The table lists the net spin moment per atom and density of states near the Fermi level of 13 films with (110) faces, calculated with r2SCAN in the unnamed plane-wave code. The crystal structures were relaxed beforehand with PBEsol.

| crystal | crystal structure | film | net moment per atom (μB) | DOS within 0.2 eV of the Fermi level (states/eV per atom) |
|---|---|---|---|---|
| NiPd(110) | P4/mmm | 5.7 Å | 0.7 | 1.18 |
| CoPd(110) | Pmmm | 6.4 Å | 1.2 | 0.78 |
| MnCoNiPd(110) | – | 8 Å, Co at the surface | 1.7 | 0.60 |
| CoCu2(110) | I4/mmm | 6.9 Å | 0.6 | 0.55 |
| Ni(110) | fcc | 18.4 Å | 0.7 | 1.20 |
| MnNi2Sn(110) | Heusler | 6.3 Å | 1.2 | 0.48 |
| MnAlGaCo(110) | – | 8 Å, Ga at the surface | 0.9 | 0.46 |
| MnCo2Si(110) | Heusler | 5.9 Å | 1.4 | 0.53 |
| FeCoB(110) | Fmmm | 3.6 Å | 1.3 | 0.37 |
| Fe2CoNi2(110) | I4/mmm | 7.0 Å | 1.8 | 0.95 |
| Co2NiMo2(110) | I4/mmm | 7.4 Å | 0.7 | 0.93 |
| AlFe(110) | CsCl type | 8.3 Å | 1.1 | 0.62 |
| FeNi(110) | P4/mmm | 14.0 Å | 1.8 | 0.65 |

Of the crystals listed, Ni(110) has the highest density of states near the Fermi level (1.20 states/eV per atom) and FeCoB(110) the lowest (0.37 states/eV per atom). The net spin moment per atom shows no obvious dependence on the density of states near the Fermi level across the table. Averaged over the 7 crystals that contain nickel, the density of states near the Fermi level is 0.86 states/eV per atom, compared with 0.55 states/eV per atom for the others.